# Calculated volume per atom and density of crystals of space group P4_2/mmc

The following table contains the volume per atom and density of 11 crystals of space group P4_2/mmc. These values were obtained by calculation with PBE, run in VASP. The mean atomic mass given in the table was not a result of the calculations but followed from the chemical formula.

<table>
<tr><th>crystal</th><th>volume per atom (Å³)</th><th>density (g/cm³)</th><th>mean atomic mass (u)</th></tr>
<tr><td>Zr2BiN2</td><td>18.06</td><td>7.7</td><td>84</td></tr>
<tr><td>Co2Sn</td><td>20.45</td><td>6.4</td><td>79</td></tr>
<tr><td>As2Te</td><td>28.30</td><td>5.4</td><td>92</td></tr>
<tr><td>GaAs</td><td>24.62</td><td>4.9</td><td>72</td></tr>
<tr><td>SnTe</td><td>43.37</td><td>4.7</td><td>123</td></tr>
<tr><td>MgBeI4</td><td>38.62</td><td>3.9</td><td>90</td></tr>
<tr><td>AlO</td><td>11.18</td><td>3.2</td><td>21</td></tr>
<tr><td>BF</td><td>7.99</td><td>3.1</td><td>15</td></tr>
<tr><td>BeGe2</td><td>29.75</td><td>2.9</td><td>51</td></tr>
<tr><td>Al2Si</td><td>20.16</td><td>2.3</td><td>27</td></tr>
<tr><td>KSi3</td><td>22.99</td><td>2.2</td><td>31</td></tr>
</table>

The volume per atom ranged from 7.99 Å³ for BF to 43.37 Å³ for SnTe. On the whole, where the volume per atom was larger, the mean atomic mass was higher too. One exception was BeGe2, whose volume per atom of 29.75 Å³ was larger than the 18.06 Å³ of Zr2BiN2, while its mean atomic mass, 51 u, was lower than that of Zr2BiN2, 84 u. The crystals Co2Sn and Al2Si had nearly the same volume per atom (20.45 Å³ and 20.16 Å³) but clearly different values of mean atomic mass (79 u and 27 u).